# Data on linear thermal expansion coefficient at 300 K and elastic constant C11 for crystals of space group P4/nmm

Calculations with PET-OMAD-S in UPET give the linear thermal expansion coefficient at 300 K and elastic constant C11 of 13 crystals of space group P4/nmm, collected in the table. The column of mean atomic mass is derived from the formula alone.

```
crystal	linear thermal expansion at 300 K (×10⁻⁶/K)	mean atomic mass (u)	C11 (GPa)
BaAgTeF	25.3	97.9	82.70
YAgSb2	16.5	110.1	120.52
TaSiBi	9.0	139.3	186.98
BaCuSF	19.0	63.0	112.32
HfAg	10.3	143.2	161.39
SrClF	20.1	47.4	91.61
TaMoN	4.4	97.0	481.82
ZrSiS	7.6	50.5	240.25
BaZnAsF	18.4	74.2	100.69
Cu2Sb	21.2	83.0	141.92
Cu2As	18.2	67.3	154.15
ZrSiO	10.9	45.1	308.88
TiCu	11.1	55.7	176.93
```

TaMoN has the highest elastic constant C11 in the table at 481.82 GPa, while BaAgTeF has the lowest at 82.70 GPa. In most cases, the linear thermal expansion coefficient at 300 K is smaller where the elastic constant C11 is higher. Compared with BaZnAsF, Cu2Sb has a higher elastic constant C11, 141.92 GPa against 100.69 GPa, and nevertheless a larger linear thermal expansion coefficient at 300 K, 21.2 ×10⁻⁶/K against 18.4 ×10⁻⁶/K. A mean elastic constant C11 of 96.83 GPa is found for the 4 crystals that contain fluorine, against 219.20 GPa for all others.

Calculations of this kind do not establish whether all of these crystals can be synthesised, and some exist only on paper.